## Results for crystals of space group Pmma: mean nearest-neighbour distance and density

For 10 crystals of space group Pmma we calculated mean nearest-neighbour distance and density with optB88-vdW, using SIESTA 5.4.2, and collected the results in the table. Mean atomic masses are listed for reference. They follow from the formula alone.

| crystal | mean atomic mass (u) | mean nearest-neighbour distance (Å) | density (g/cm³) |
|---|---|---|---|
| InCu3O2 | 56 | 1.9593 | 5.83 |
| AuP2I | 96 | 2.5211 | 6.45 |
| ZrPbCl6 | 64 | 2.6909 | 3.80 |
| SnPbTe2 | 145 | 3.2673 | 6.83 |
| AuTe2I | 145 | 2.9084 | 7.67 |
| IrMoO5 | 53 | 1.9216 | 7.46 |
| CuAg | 86 | 2.6928 | 9.51 |
| TiPd | 77 | 2.7348 | 8.20 |
| MnPbCl6 | 59 | 2.6078 | 3.65 |
| SnPbCl6 | 67 | 2.7509 | 3.77 |

In most pairs, the crystal with the larger mean nearest-neighbour distance also has the higher mean atomic mass. The tendency does not hold for SnPbCl6 and AuP2I. The mean nearest-neighbour distance of SnPbCl6 is larger, at 2.7509 Å against 2.5211 Å, but its mean atomic mass is lower: 67 u against 96 u.